In the table that follows, each of 11 point defects in crystals that contain tin is listed with its maximum atomic spin moment and distance to the site's neighbours, as calculated in the unnamed plane-wave code with PBE+D3(BJ).

```json
[
  {"crystal": "ZrSn2SeS5", "crystal structure": "P3m1", "defect": "2.86% As", "max. spin moment of an atom (μB)": 0.246, "mean distance to neighbours (Å)": 2.676},
  {"crystal": "SnS2", "crystal structure": "CdI2 type", "defect": "N-doped, +1.6% biaxial strain in the (0001) plane, cell of 27 atoms", "max. spin moment of an atom (μB)": 0.624, "mean distance to neighbours (Å)": 2.222},
  {"crystal": "CdSn2O3", "crystal structure": "C2/m", "defect": "N-doped, cell of 36 atoms", "max. spin moment of an atom (μB)": 0.115, "mean distance to neighbours (Å)": 2.174},
  {"crystal": "Sn4Se3S5", "crystal structure": "Cm", "defect": "P-doped, cell of 24 atoms", "max. spin moment of an atom (μB)": 0.268, "mean distance to neighbours (Å)": 2.623},
  {"crystal": "SnSeS", "crystal structure": "P3m1", "defect": "N-doped, cell of 36 atoms", "max. spin moment of an atom (μB)": 0.585, "mean distance to neighbours (Å)": 2.240},
  {"crystal": "MgSnO2", "crystal structure": "Cm", "defect": "F-doped, cell of 32 atoms", "max. spin moment of an atom (μB)": 0.017, "mean distance to neighbours (Å)": 2.353},
  {"crystal": "VSnS4", "crystal structure": "P2/m", "defect": "Sb-doped, cell of 24 atoms", "max. spin moment of an atom (μB)": 0.850, "mean distance to neighbours (Å)": 2.566},
  {"crystal": "SnPb2I6", "crystal structure": "P-3m1", "defect": "Se-doped, cell of 36 atoms", "max. spin moment of an atom (μB)": 0.249, "mean distance to neighbours (Å)": 2.915},
  {"crystal": "ZnSn3O4", "crystal structure": "I4mm", "defect": "Ga-doped, cell of 32 atoms", "max. spin moment of an atom (μB)": 0.109, "mean distance to neighbours (Å)": 2.062},
  {"crystal": "SnO", "crystal structure": "P4/nmm", "defect": "Cu-doped, −0.75% biaxial strain in the (001) plane, cell of 32 atoms", "max. spin moment of an atom (μB)": 0.472, "mean distance to neighbours (Å)": 1.971},
  {"crystal": "HfSnS4", "crystal structure": "P-3m1", "defect": "V-doped, cell of 24 atoms", "max. spin moment of an atom (μB)": 0.860, "mean distance to neighbours (Å)": 2.411}
]
```

If we compare the maximum atomic spin moment with the distance to the site's neighbours, no clear pattern emerges from these crystals.